We ran r2SCAN calculations in VASP on 11 crystals of space group Fm-3m and collected their densities of states near the Fermi level in the table below. Before these calculations, all structures had been relaxed with PBE. No calculation is needed for the mean atomic mass: it follows from the chemical formula.

| crystal | DOS within 0.2 eV of the Fermi level (states/eV per atom) | mean atomic mass (u) |
|---|---|---|
| Ba2ZrFeO6 | 0.16 | 51.77 |
| Li3In | 0.38 | 33.91 |
| Ba2TiMoO6 | 0.36 | 51.45 |
| Sr2ZrFeO6 | 0.38 | 41.83 |
| Mg7V | 0.63 | 27.63 |
| ZrFePb2O6 | 0.38 | 65.75 |
| TaAuPb2O6 | 0.26 | 88.83 |
| NaPb2Se6I | 0.81 | 103.81 |
| Ca2ZrFeO6 | 0.36 | 32.32 |
| Ca2SbPSe6 | 0.62 | 70.67 |
| Mn6AlGaC2 | 0.64 | 45.04 |

The density of states near the Fermi level ranges from 0.16 states/eV per atom for Ba2ZrFeO6 up to 0.81 states/eV per atom for NaPb2Se6I. Plotting the density of states near the Fermi level against the mean atomic mass for this set gives no clear pattern.